Calculated formation energy and density of crystals of space group C2/m that contain sulfur

For each of 12 crystals of space group C2/m that contain sulfur the table gives formation energy and density from PET-OMat-S calculations run in UPET.

| crystal | formation energy (eV/atom) | density (g/cm³) |
|---|---|---|
| Sc6As2S | -1.077 | 4.06 |
| SnPb4Se4S | -0.535 | 7.42 |
| Zn4Te2SeS | -0.279 | 6.16 |
| Sn4Te2SeS | -0.352 | 5.93 |
| V2NiS4 | -0.817 | 4.65 |
| Na2In3AgS6 | -0.706 | 4.52 |
| Pb2BiSbS6 | -0.214 | 5.88 |
| Cd4Te2SeS | -0.361 | 6.63 |
| ZrAg2PbS4 | -0.693 | 5.69 |
| Hg4Te2SeS | 0.018 | 9.28 |
| CdPb5S6 | -0.532 | 7.11 |
| Fe2SeS | -0.075 | 6.75 |

On the whole, the formation energy is higher for crystals whose density is higher. Not every pair fits. Although the density of SnPb4Se4S is higher than that of Pb2BiSbS6 (7.42 g/cm³, 5.88 g/cm³), its formation energy, -0.535 eV/atom, is lower than the -0.214 eV/atom of Pb2BiSbS6. Mean density: 7.03 g/cm³ for the 6 crystals that contain selenium, 5.32 g/cm³ for the remaining ones. Hg4Te2SeS has the highest density in the table (9.28 g/cm³), and Sc6As2S has the lowest density (4.06 g/cm³).